For 8 films that contain arsenic, the work function, mean nearest-neighbour distance and density of states near the Fermi level were computed with LDA in GPAW. The table shows them.

```
crystal,crystal structure,film,work function (eV),mean nearest-neighbour distance (Å),DOS within 0.2 eV of the Fermi level (states/eV per atom)
NbMoAs2(100),Imm2,6.7 Å,4.6,2.5000,0.89
NaTiAsCl(11-20),R3m,3.5 Å,3.7,2.5368,0.98
MoSiAs(001),–,"8 Å, As at the surface",4.9,2.5950,0.69
NiAs2(100),Pnnm,11.7 Å,5.0,2.2729,0.31
Nb2AsP(100),Imm2,5.0 Å,4.8,2.4536,0.80
NbAs2(100),C2/m,12.1 Å,4.9,2.5908,0.47
ZrHfAs4(100),Pmn2_1,5.5 Å,4.8,2.6602,0.44
Mo3AsP2(10-10),–,"8 Å, As at the surface",4.9,2.3769,0.61
```

There is a tendency for the work function to be smaller in crystals whose density of states near the Fermi level is higher. An exception is MoSiAs(001): its density of states near the Fermi level is higher than that of ZrHfAs4(100) (0.69 states/eV per atom against 0.44 states/eV per atom), yet its work function is larger (4.9 eV against 4.8 eV). Of the crystals in the table, NiAs2(100) has the largest work function, 5.0 eV, and NaTiAsCl(11-20) the smallest work function, 3.7 eV.